Using LDA as implemented in Quantum ESPRESSO, we computed the volume per atom and formation energy of 14 crystals that contain chlorine. The table below summarizes these values. Calculations with LDA generally yield slightly smaller volumes than measurement, and correspondingly slightly higher densities.

```
crystal       structure  volume per atom (Å³)  formation energy (eV/atom)
KLiPb2Cl6        P4/mmm                  33.2                     -1.3468
K5SeCl3           P-62m                  40.3                     -1.5546
Cr2Cu6BrClO8       P4mm                  11.7                     -1.1470
Mg4AsBrCl4         Amm2                  24.1                     -1.5481
CsLiPb2Cl6       P4/mmm                  33.3                     -1.4163
CaMgCl4          P4/mmm                  21.5                     -2.2032
YClO             P4/nmm                  15.8                     -3.4670
Cr2Au6BrClO8       P4mm                  17.0                     -0.6594
Sr4Cl7F           P-43m                  24.9                     -2.8647
Cr2Ag6BrClO8       P4mm                  14.9                     -1.0649
Cs2TeCl6          Fm-3m                  28.5                     -1.5343
Sr2ClF3           Pn-3m                  18.5                     -3.6153
Cs5SeCl3          P-62m                  53.6                     -1.5844
TiClF          P6_3/mmc                  18.2                     -2.1315
```

No clear connection between the volume per atom and the formation energy emerges from these values. The values of the formation energy span from -3.6153 eV/atom, found for Sr2ClF3, to -0.6594 eV/atom, found for Cr2Au6BrClO8.